Below are the maximum shift of a host atom and outward shift of the neighbours of 12 point defects in crystals that contain tin. All values come from rigid-ion Morse calculations run in LAMMPS.

| crystal | crystal structure | defect | max. shift of a host atom (Å) | mean outward shift of neighbours (Å) |
|---|---|---|---|---|
| Si2SnO6 | C2 | Si-on-Sn antisite, cell of 36 atoms | 0.455 | −0.3 |
| Zn2GeSnO6 | R3 | Ge-on-Sn antisite, cell of 40 atoms | 0.176 | −0.1 |
| GeSn3O8 | P2/m | Ge-on-Sn antisite (site 2 of 2), cell of 24 atoms | 0.117 | −0.1 |
| SnSiO4 | Cmmm | Sn-on-Si antisite, +1.5% biaxial strain in the (010) plane, cell of 24 atoms | 0.144 | 0.1 |
| SiGe2SnO8 | Cmm2 | Sn-on-Ge antisite (site 1 of 2), cell of 24 atoms | 0.126 | 0.1 |
| Si3SnO8 | C2 | Sn-on-Si antisite (site 1 of 2), cell of 24 atoms | 0.349 | 0.3 |
| Ba3ZrSn2O9 | P4/mmm | Zr-on-Sn antisite, cell of 30 atoms | 0.038 | 0.0 |
| Si2GeSnO8 | Cmm2 | Sn-on-Si antisite (site 2 of 2), cell of 24 atoms | 0.176 | 0.1 |
| MgZnSn2O6 | R3 | Mg-on-Zn antisite, cell of 40 atoms | 0.020 | 0.0 |
| GeSnO4 | Pnc2 | Ge-on-Sn antisite, cell of 24 atoms | 0.163 | −0.1 |
| MgZnSnO4 | Imma | Zn-on-Mg antisite, cell of 28 atoms | 0.021 | 0.0 |
| SiGeSn2O8 | Immm | Ge-on-Sn antisite, cell of 24 atoms | 0.222 | −0.1 |

At 0.455 Å, the maximum shift of a host atom of the Si-on-Sn antisite in Si2SnO6 is the largest in the set, while the Mg-on-Zn antisite in MgZnSn2O6 comes lowest with 0.020 Å. Across these crystals, maximum shift of a host atom does not follow outward shift of the neighbours in any obvious way.